## Table of mean nearest-neighbour distance and density: crystals of space group R3c

Here we compare 7 crystals of space group R3c by their mean nearest-neighbour distance and density. The values are not measured but calculated, with PET-OMat-S in UPET. The mean atomic mass needs no calculation of this kind, since it follows from the formula alone.

```
crystal,mean nearest-neighbour distance (Å),mean atomic mass (u),density (g/cm³)
SnPbO3,2.18,74.8,8.7
ZnSnO3,2.03,46.4,6.6
CoSnO3,2.06,45.1,6.4
VFeO3,1.94,31.0,4.9
TiFeO3,1.92,30.3,4.6
AlGaO3,1.90,28.9,5.1
ZnSiO3,1.84,28.3,5.4
```

- There is a tendency for mean atomic mass and density to go together: a higher mean atomic mass generally comes with a higher density.
- Not every pair fits, however. For VFeO3 and ZnSiO3 the mean atomic mass is 31.0 u and 28.3 u, and the density is 4.9 g/cm³ and 5.4 g/cm³, so the higher mean atomic mass here goes with the lower density.
- VFeO3 falls below ZnSiO3 in density despite its heavier atoms, because its volume per atom of 10.540 Å³ exceeds that of ZnSiO3, 8.692 Å³, and density is the ratio of mean atomic mass to volume per atom.
- The density ranges from 4.6 g/cm³ for TiFeO3 to 8.7 g/cm³ for SnPbO3.
- The 3 crystals that contain tin have a mean density of 7.2 g/cm³, the others one of 5.0 g/cm³.